The following table presents the gap between filled and empty levels and maximum atomic spin moment of 6 point defects in crystals that contain manganese, as calculated with HSEsol using the unnamed plane-wave code. The crystal structures used in these calculations had previously been relaxed with PBE.

| crystal | crystal structure | defect | gap between filled and empty levels (eV) | max. spin moment of an atom (μB) |
|---|---|---|---|---|
| Na4Li2MnCl8 | I4/mmm | middle pair of Br dopants, cell of 30 atoms | 5.1 | 4.5 |
| SrMn2O4 | I4_1/a | O vacancy (site 2 of 2), cell of 27 atoms | 2.0 | 3.6 |
| Ti2MnNiO6 | R3 | Mn vacancy, cell of 39 atoms | 1.1 | 4.0 |
| MnAl2O4 | spinel | Ga-doped, cell of 28 atoms | 4.1 | 4.0 |
| MnO | R-3m | O interstitial, +4.5% biaxial strain in the (0001) plane, cell of 33 atoms | 2.3 | 4.2 |
| CaMnF4 | I4/mcm | Ba-doped, cell of 24 atoms | 4.8 | 4.2 |

The gap between filled and empty levels ranges from 1.1 eV for the Mn vacancy in Ti2MnNiO6 to 5.1 eV for Na4Li2MnCl8 (middle pair of Br dopants). The table shows a tendency for the gap between filled and empty levels to increase along with the maximum atomic spin moment, such that crystals with a larger maximum atomic spin moment mostly have a larger gap between filled and empty levels. One deviation concerns the Mn vacancy in Ti2MnNiO6 and the O vacancy in SrMn2O4. The maximum atomic spin moment is larger for the Mn vacancy in Ti2MnNiO6, at 4.0 μB against 3.6 μB, but the gap between filled and empty levels of the Mn vacancy in Ti2MnNiO6, 1.1 eV, is smaller than that of the O vacancy in SrMn2O4, 2.0 eV.